Below are volume per atom, lattice parameter b and density for 8 crystals of space group P1 that contain carbon. All numbers come from our own PBEsol calculations in GPAW.

\begin{tabular}{lrrr}
\hline
crystal & volume per atom (Å³) & b (Å) & density (g/cm³) \\
\hline
Si6Ge3Sn2C & 20.6 & 6.704 & 4.27 \\
SiGeSnPb2C3 & 17.8 & 5.278 & 7.79 \\
Si2GeC & 15.0 & 6.056 & 3.89 \\
Si4GeC3 & 13.3 & 6.256 & 3.44 \\
Ta4Nb2CN2 & 13.3 & 5.297 & 13.21 \\
Ta2NbW3C5 & 11.4 & 5.369 & 14.14 \\
SiGe2CN4O2 & 11.1 & 5.129 & 4.09 \\
Ta3Al2SiC5 & 11.0 & 5.267 & 9.43 \\
\hline
\end{tabular}

Si6Ge3Sn2C has the largest lattice parameter b in the table, at 6.704 Å, and SiGe2CN4O2 the smallest, at 5.129 Å. The table shows the volume per atom mostly following the lattice parameter b: larger lattice parameter b, larger volume per atom. Compare Si4GeC3 with SiGeSnPb2C3: the lattice parameter b of Si4GeC3 is larger (6.256 Å against 5.278 Å), and still its volume per atom is smaller, at 13.3 Å³ against 17.8 Å³. The lattice parameter b hardly separates SiGeSnPb2C3 (5.278 Å) from Ta3Al2SiC5 (5.267 Å). The volume per atom does, with 17.8 Å³ against 11.0 Å³.